### Maximum atomic spin moment and gap between filled and empty levels of point defects in crystals that contain silicon

For 10 point defects in crystals that contain silicon, the maximum atomic spin moment and gap between filled and empty levels given here were calculated with PBEsol, using VASP. All structures used here were previously relaxed with PBE.

```
crystal    crystal structure                            defect  max. spin moment of an atom (μB)  gap between filled and empty levels (eV)
HfSiO4                 F-43m        In-doped, cell of 24 atoms                               0.1                                       0.0
Mg2SiSnN4                I-4      Si vacancy, cell of 39 atoms                               0.5                                       0.1
ZrHfSi2O8                I-4         P-doped, cell of 24 atoms                               0.3                                       0.4
Si3N4                  I-43d         C-doped, cell of 28 atoms                               0.3                                       0.7
SiGeO4                C222_1  F interstitial, cell of 25 atoms                               0.5                                       0.4
SnSiO4                C222_1         F-doped, cell of 24 atoms                               0.4                                       0.5
SiO2                      C2        Ag-doped, cell of 24 atoms                               0.2                                       0.1
Mg2SiO4               spinel      Si vacancy, cell of 55 atoms                               0.6                                       0.0
ZnSiO3                  C2/m         N-doped, cell of 30 atoms                               0.5                                       1.1
Si2N2O                Cmc2_1         S-doped, cell of 30 atoms                               0.2                                       0.8
```

Within this table, the gap between filled and empty levels and the maximum atomic spin moment show no clear relation to each other.